Ran 7 crystals of space group P4/mmm that contain lead in SIESTA 5.4.2 with vdW-DF-cx. The table lists the resulting density of states near the Fermi level and lattice parameter c.

| crystal | DOS within 0.2 eV of the Fermi level (states/eV per atom) | c (Å) |
|---|---|---|
| YPbPS | 0.06 | 5.7925 |
| Pt5SnPb | 0.29 | 7.9435 |
| TiTaPb2O6 | 0.29 | 8.0206 |
| SrNb2PbO6 | 0.32 | 8.1060 |
| TlPt5Pb | 0.43 | 8.1604 |
| InPt5Pb | 0.44 | 8.0726 |
| Pt5PbSb | 0.66 | 8.2652 |

Where the density of states near the Fermi level is higher, the lattice parameter c is mostly larger as well. One case that does not fit: InPt5Pb against SrNb2PbO6. The density of states near the Fermi level of InPt5Pb is higher (0.44 states/eV per atom against 0.32 states/eV per atom). Its lattice parameter c is smaller (8.0726 Å against 8.1060 Å). The density of states near the Fermi level of Pt5PbSb is the highest here, 0.66 states/eV per atom. That of YPbPS is the lowest, 0.06 states/eV per atom. Split the table. The 4 crystals that contain platinum have a mean density of states near the Fermi level of 0.46 states/eV per atom. The remaining ones have 0.22 states/eV per atom.